# Crystals that contain iridium: calculated product of resistivity and mean free path and density

The product of resistivity and mean free path and density shown in the table for 14 crystals that contain iridium are not measured but computed, using PBEsol as implemented in VASP 6.6.1.

| crystal | structure | resistivity × mean free path (×10⁻¹⁶ Ω m²) | density (g/cm³) |
|---|---|---|---|
| IrRu | WC type | 4.98 | 17.78 |
| RhIr2Mo | P3m1 | 6.61 | 17.07 |
| IrMo | P-3m1 | 7.03 | 16.21 |
| CuIr | Pmmn | 7.60 | 16.28 |
| TiAlNiIr | P4mm | 8.79 | 10.18 |
| TiCoIr2 | P4mm | 9.63 | 15.08 |
| TiAgIr2 | P4/mmm | 10.04 | 15.33 |
| AlPtIr | P3m1 | 10.18 | 16.10 |
| In3Ir2 | P-3m1 | 10.47 | 12.61 |
| Al3NiRhIr | P3m1 | 11.58 | 9.34 |
| Al3NiPtIr | P4mm | 12.71 | 11.08 |
| AlCoIrW | P4mm | 14.57 | 14.70 |
| NiIrSi2 | Pmm2 | 14.63 | 10.25 |
| BaIr2B2 | I4/mmm | 25.14 | 10.44 |

- Crystals with a higher density tend to have a smaller product of resistivity and mean free path, although this is a tendency rather than a strict rule.
- A counterexample is provided by AlCoIrW, whose density of 14.70 g/cm³ is higher than the 10.18 g/cm³ of TiAlNiIr, while its product of resistivity and mean free path (14.57 ×10⁻¹⁶ Ω m²) is nevertheless larger than the 8.79 ×10⁻¹⁶ Ω m² of TiAlNiIr.
- BaIr2B2 and Al3NiRhIr also do not follow the pattern, since BaIr2B2 has the higher density of the two, 10.44 g/cm³ to 9.34 g/cm³, while its product of resistivity and mean free path of 25.14 ×10⁻¹⁶ Ω m² is larger than the 11.58 ×10⁻¹⁶ Ω m² of Al3NiRhIr.
- NiIrSi2 and BaIr2B2 have nearly the same density, 10.25 g/cm³ and 10.44 g/cm³, yet their product of resistivity and mean free path differs clearly, at 14.63 ×10⁻¹⁶ Ω m² and 25.14 ×10⁻¹⁶ Ω m² respectively.